The rows hold 14 point defects in crystals that contain sulfur. Their defect formation energy and gap between filled and empty levels are calculated values, obtained with rev-vdW-DF2 in Quantum ESPRESSO 7.5.

```
crystal,crystal structure,defect,defect formation energy (eV),gap between filled and empty levels (eV)
W3Se2S4,Cm,"W vacancy (next to 5 S and 1 Se), cell of 26 atoms",6.095,0.00
W4Se7S,P3m1,"W interstitial, cell of 37 atoms",4.623,0.00
Mo4Te6SeS,P3m1,"S-on-Mo antisite (site 4 of 4), cell of 36 atoms",4.013,0.00
Mo4Te5SeS2,Pm,"Te vacancy (site 5 of 5), cell of 23 atoms",2.637,0.05
W2Mo2Te7S,Pm,"W vacancy (10-fold site), cell of 23 atoms",2.578,0.00
GeSnSeS,Pm,"S vacancy (next to 3 Ge), cell of 31 atoms",2.450,0.14
HfPtSe2S2,Pm,"S vacancy (next to 1 Hf and 2 Pt), cell of 23 atoms",1.800,0.00
Ge4TeSe2S,Pm,"Te vacancy, cell of 31 atoms",1.608,0.48
MoS2,P6_3/mmc,"Cu interstitial, cell of 25 atoms",1.401,0.00
Pb2SeS,P4/nmm,"Cu interstitial, cell of 33 atoms",1.248,0.00
MoSeS,P-6m2,"Se-on-S antisite, +2% biaxial strain in the (0001) plane, cell of 24 atoms",0.440,0.50
ZnSnSeS,R3m,"Se-on-S antisite, cell of 28 atoms",0.369,0.79
Sb4Te2Se3S,Cm,"Te-on-Se antisite (site 1 of 3), cell of 30 atoms",0.295,0.28
Ge2SeS,Pmn2_1,"Se-on-S antisite, +2.4% biaxial strain in the (010) plane, cell of 32 atoms",0.211,1.14
```

The defect formation energy of the W vacancy in W3Se2S4 is the highest here, at 6.095 eV. That of the Se-on-S antisite in Ge2SeS is the lowest, at 0.211 eV. Where the gap between filled and empty levels is larger, the defect formation energy is mostly lower. One exception is the Te vacancy in Mo4Te5SeS2. Its gap between filled and empty levels is larger than that of the Cu interstitial in MoS2, 0.05 eV against 0.00 eV. Yet its defect formation energy is higher, 2.637 eV against 1.401 eV. The S vacancy in GeSnSeS and the Cu interstitial in Pb2SeS likewise go against the tendency. With 0.14 eV, the S vacancy in GeSnSeS has the larger gap between filled and empty levels of the two. The Cu interstitial in Pb2SeS has 0.00 eV. Yet the defect formation energy of the S vacancy in GeSnSeS, 2.450 eV, is higher than that of the Cu interstitial in Pb2SeS, 1.248 eV. Of the crystals, 3 contain tungsten. Their mean defect formation energy is 4.432 eV, against 1.497 eV for the others. Neutral defects only. Each energy assumes atoms are exchanged with the pure elements.